# Calculated density of states near the Fermi level and mean nearest-neighbour distance for crystals that contain tellurium

This entry covers 17 crystals that contain tellurium. Their density of states near the Fermi level and mean nearest-neighbour distance come from rev-vdW-DF2 calculations run in Quantum ESPRESSO 7.5.

| crystal | DOS within 0.2 eV of the Fermi level (states/eV per atom) | mean nearest-neighbour distance (Å) |
|---|---|---|
| BiTe (rock salt) | 0.80 | 3.231 |
| InGe2SbTe5 (P3m1) | 0.33 | 2.932 |
| WSnTe4 (P-6m2) | 0.39 | 2.921 |
| TiSnTe4 (P-3m1) | 0.53 | 2.878 |
| TiMoTe4 (P-3m1) | 0.49 | 2.758 |
| PdReTe4 (P-3m1) | 0.92 | 2.713 |
| TiMoTe3Se (P3m1) | 0.36 | 2.698 |
| TiNbTe2Se2 (P3m1) | 0.70 | 2.658 |
| TiTaTe2Se2 (P3m1) | 0.67 | 2.656 |
| PtTe (R-3m) | 0.49 | 2.637 |
| AlAuTeSe (P4/nmm) | 0.25 | 2.626 |
| TiWTe2Se2 (P3m1) | 0.37 | 2.625 |
| TaMoTeSe3 (P3m1) | 0.58 | 2.603 |
| Hf2MoTe3S3 (Cm) | 0.60 | 2.593 |
| ReWTe2S2 (P-6m2) | 0.31 | 2.573 |
| GaTe (R-3m) | 0.03 | 2.567 |
| ReTeS (P6_3mc) | 0.82 | 2.511 |

In this table, the density of states near the Fermi level and the mean nearest-neighbour distance show no clear relation. BiTe has the largest mean nearest-neighbour distance in the table, at 3.231 Å, and ReTeS the smallest, at 2.511 Å.